# The lattice parameter a and band gap of crystals of space group Pmmm

Collected here are the lattice parameter a and band gap of 9 crystals of space group Pmmm, as obtained from rSCAN calculations in VASP.

| crystal | a (Å) | band gap (eV) |
|---|---|---|
| Ba2ScCu3O7 | 3.742 | 0.000 |
| Si2GeSnO8 | 2.854 | 3.212 |
| AlNiCuMo | 3.648 | 0.000 |
| Ba2YCu3O7 | 3.808 | 0.000 |
| TaNb3N4 | 3.115 | 0.000 |
| TaNb3P4 | 3.554 | 0.000 |
| Mg3ZnO4 | 2.980 | 3.780 |
| Sc3GaN4 | 3.140 | 0.888 |
| HfTiO4 | 3.095 | 2.260 |

A tendency can be seen for the lattice parameter a to be smaller in crystals whose band gap is larger. Mg3ZnO4 and Si2GeSnO8 run against this tendency: the band gap of Mg3ZnO4 is larger (3.780 eV against 3.212 eV), yet its lattice parameter a is larger (2.980 Å against 2.854 Å).